The table below lists the change in volume per atom and distance to the site's neighbours of 14 point defects in crystals that contain antimony. All values were calculated with MACE-MPA-0 in MACE.

```
crystal     crystal structure                                                             defect  change in volume (%)  mean distance to neighbours (Å)
Mg2InSbN4              Pmn2_1                                         Au-doped, cell of 32 atoms                   1.7                            2.407
KSbSe2                   P2/c                                         Bi-doped, cell of 32 atoms                   1.6                            2.924
GaCdSbS                   R3m                                         Hg-doped, cell of 28 atoms                   1.5                            2.751
CaSb2O6                 P-31m                                                            4.17% N                   0.6                            2.027
Ga2InSbAs2               Imm2  Ge-doped, −1% biaxial strain in the (001) plane, cell of 30 atoms                   0.4                            2.577
GdSb                rock salt                                                           12.5% Mg                   0.3                            3.225
FeSb2                    Pnnm                                                           6.25% Sn                   0.2                            2.626
AlInSbAs                 Pmm2                                         Hg-doped, cell of 32 atoms                   0.0                            2.756
FeMoSbP                    Pm                                                            12.5% W                   0.0                            2.700
InFe2Co4Sb               R-3m                                         Sn-doped, cell of 32 atoms                   0.0                            2.753
B2SbAs                    R3m                                          S-doped, cell of 64 atoms                  −0.1                            2.182
Ga3Sb2As               Cmc2_1                                                           4.17% Si                  −0.3                            2.579
Hf3W3Sb2                  R32                                                             25% Ge                  −1.7                            2.872
Li3SbTe4                P-43m                                         As-doped, cell of 32 atoms                  −3.6                            2.688
```

- The change in volume per atom ranges from −3.6 % for As-doped Li3SbTe4 to 1.7 % for Au-doped Mg2InSbN4.
- We find no clear connection between distance to the site's neighbours and change in volume per atom among these crystals.
- For FeMoSbP with 12.5% W the distance to the site's neighbours is 2.700 Å and for As-doped Li3SbTe4 it is 2.688 Å, almost the same value. The change in volume per atom, on the other hand, is 0.0 % for FeMoSbP with 12.5% W and −3.6 % for As-doped Li3SbTe4.